# Table of single layers with band gap, effective hole mass and effective electron mass

6 single layers, each with its band gap, effective hole mass and effective electron mass. The numbers come from my rev-vdW-DF2 calculations in VASP 6.6.1.

| crystal | band gap (eV) | hole mass (mₑ) | electron mass (mₑ) |
|---|---|---|---|
| MoO3 | 1.669 | 1.2 | 0.6 |
| NiH2O2 | 0.682 | 1.1 | 0.7 |
| BiClO | 2.752 | 0.8 | 0.3 |
| ScHO2 | 3.759 | 0.8 | 0.9 |
| GaInS3 | 1.970 | 0.8 | 0.3 |
| Bi2Te3 | 0.984 | 0.6 | 0.1 |

There is no obvious link between the effective electron mass and the band gap in these data. Of all entries, ScHO2 has the largest band gap (3.759 eV) and NiH2O2 the smallest (0.682 eV).